### Computed work function, mean nearest-neighbour distance and density of states near the Fermi level for films with (111) faces

I computed the work function, mean nearest-neighbour distance and density of states near the Fermi level for 6 films with (111) faces with LDA, using SIESTA, and collect the results in the following table.

```
crystal         crystal structure                     film  work function (eV)  mean nearest-neighbour distance (Å)  DOS within 0.2 eV of the Fermi level (states/eV per atom)
Cu(111)                         –  10 Å, Cu at the surface                 5.1                                2.465                                                      0.294
NiAs2(111)               fluorite                   10.2 Å                 4.9                                2.468                                                      0.440
Nb2Zn3Ag3(111)                  –   9 Å, Ag at the surface                 4.6                                2.714                                                      0.817
ZrIr3(111)             Cu3Au type                    4.6 Å                 4.5                                2.642                                                      0.707
Nb2Zn3Cd3(111)                  –   9 Å, Cd at the surface                 4.4                                2.668                                                      0.724
NbZn3(111)                      –   9 Å, Zn at the surface                 4.0                                2.606                                                      0.702
```

The mean nearest-neighbour distance ranges from 2.465 Å for Cu(111) up to 2.714 Å for Nb2Zn3Ag3(111). If I list the crystals by mean nearest-neighbour distance, their density of states near the Fermi level values come out in the same order, with no exception.